## Properties of crystals that contain fluorine: mean nearest-neighbour distance and formation energy

Listed here are mean nearest-neighbour distance and formation energy for 15 crystals that contain fluorine. The values were obtained from calculations with PET-MAD-S 1.6+D3(BJ) in UPET 0.3.1.

| crystal | mean nearest-neighbour distance (Å) | formation energy (eV/atom) |
|---|---|---|
| BaAgTeF (P4/nmm) | 2.77 | −2.242 |
| BaBiS2F (P4/nmm) | 2.62 | −2.074 |
| HgIF (P-4m2) | 2.52 | −1.007 |
| CaBiS2F (P4/nmm) | 2.50 | −2.058 |
| Ba3CaF8 (Pm-3m) | 2.50 | −4.230 |
| SrCaF4 (R-3m) | 2.38 | −4.295 |
| SrPbF4 (P4/nmm) | 2.32 | −3.339 |
| Ba2Ti2N3F3 (P-4m2) | 2.18 | −2.560 |
| LiBiNF (R3m) | 2.14 | −1.113 |
| TaBiF8 (Cmmm) | 2.00 | −3.001 |
| Li2ZrF6 (P-31m) | 1.99 | −3.728 |
| LiBrF (I4/mmm) | 1.99 | −1.925 |
| Li2TiF6 (P4_2/mnm) | 1.90 | −3.546 |
| MgZnH2F2 (Cmmm) | 1.89 | −1.670 |
| ScH4NF4 (I4/mcm) | 1.51 | −2.249 |

No consistent tendency links the formation energy to the mean nearest-neighbour distance among the listed crystals. Values of formation energy of −2.560 eV/atom for Ba2Ti2N3F3 and −1.113 eV/atom for LiBiNF are found, despite nearly equal values of mean nearest-neighbour distance of 2.18 Å and 2.14 Å. A mean formation energy of −3.528 eV/atom is found for the 3 crystals that contain calcium. For the others, the mean is −2.371 eV/atom. The highest formation energy in the table is found for HgIF (−1.007 eV/atom), the lowest for SrCaF4 (−4.295 eV/atom).